A table of density of states near the Fermi level and Fermi velocity for crystals of space group R-3m that contain oxygen

We calculated the density of states near the Fermi level and Fermi velocity of 16 crystals of space group R-3m that contain oxygen with r2SCAN, using VASP, and collect the results here. Before these calculations, all structures had been relaxed with PBEsol. The mean atomic mass is not a result of the calculations. It follows directly from the formula.

| crystal | mean atomic mass (u) | DOS within 0.2 eV of the Fermi level (states/eV per atom) | mean Fermi velocity (×10⁵ m/s) |
|---|---|---|---|
| LiWO2 | 55.69 | 0.21 | 7.7 |
| InHgO2 | 86.85 | 0.35 | 3.6 |
| PtSnO2 | 86.45 | 0.36 | 5.3 |
| Hf2NO | 96.75 | 0.37 | 7.4 |
| Ti2NO | 31.43 | 0.38 | 5.6 |
| Sn2NO | 66.86 | 0.41 | 6.9 |
| MgFeO2 | 28.04 | 0.41 | 2.1 |
| Cu2SeO | 55.52 | 0.43 | 5.4 |
| NbInO2 | 59.93 | 0.48 | 5.2 |
| NaTiO2 | 25.71 | 0.48 | 3.2 |
| LiVO2 | 22.47 | 0.51 | 3.0 |
| LiNiO2 | 24.41 | 0.52 | 1.8 |
| HfTiO2 | 64.59 | 0.61 | 4.0 |
| Fe2SeO | 51.66 | 0.61 | 2.4 |
| FeAgO2 | 48.93 | 0.77 | 2.0 |
| CaPtO2 | 66.79 | 1.56 | 1.8 |

If we split the table, the 3 crystals that contain nitrogen come to a mean Fermi velocity of 6.6 ×10⁵ m/s, compared with 3.7 ×10⁵ m/s for the remaining ones. In general, crystals with a higher density of states near the Fermi level have a lower Fermi velocity, although the relation is only approximate. Compare HfTiO2 and MgFeO2. The density of states near the Fermi level is higher for HfTiO2 (0.61 states/eV per atom against 0.41 states/eV per atom), but the Fermi velocity of HfTiO2 is higher (4.0 ×10⁵ m/s against 2.1 ×10⁵ m/s), contrary to the trend.